The table below gives the shear modulus, maximum zone-centre phonon frequency without LO shift, density of states near the Fermi level and elastic constant C44 of 7 crystals with the cubic Laves structure, all calculated with PBE in GPAW 26.7.0.

```
crystal,shear modulus (GPa),"max. phonon at Γ, no LO shift (cm⁻¹)",DOS within 0.2 eV of the Fermi level (states/eV per atom),C44 (GPa)
CaPt2,58.11,211.14,0.697,68.7
CaPd2,38.01,241.09,0.574,46.3
LaAl2,46.77,312.43,0.647,42.8
YAl2,60.01,383.21,0.587,54.3
LuAl2,62.15,414.55,0.582,56.3
ScAl2,69.28,461.68,0.607,65.3
HfAl2,93.03,486.26,0.314,87.8
```

A higher elastic constant C44 generally goes with a higher shear modulus in this table, with some exceptions. One exception is CaPt2: its elastic constant C44 of 68.7 GPa is higher than the 56.3 GPa of LuAl2, but its shear modulus, 58.11 GPa, is lower than that of LuAl2, 62.15 GPa. No crystal in the table exceeds the elastic constant C44 of HfAl2, which is 87.8 GPa, and none falls below that of LaAl2, which is 42.8 GPa. The elastic constant C44 decreases steadily along the series ScAl2 65.3 GPa, YAl2 54.3 GPa, LaAl2 42.8 GPa, in which one element is replaced by the next below it in its group.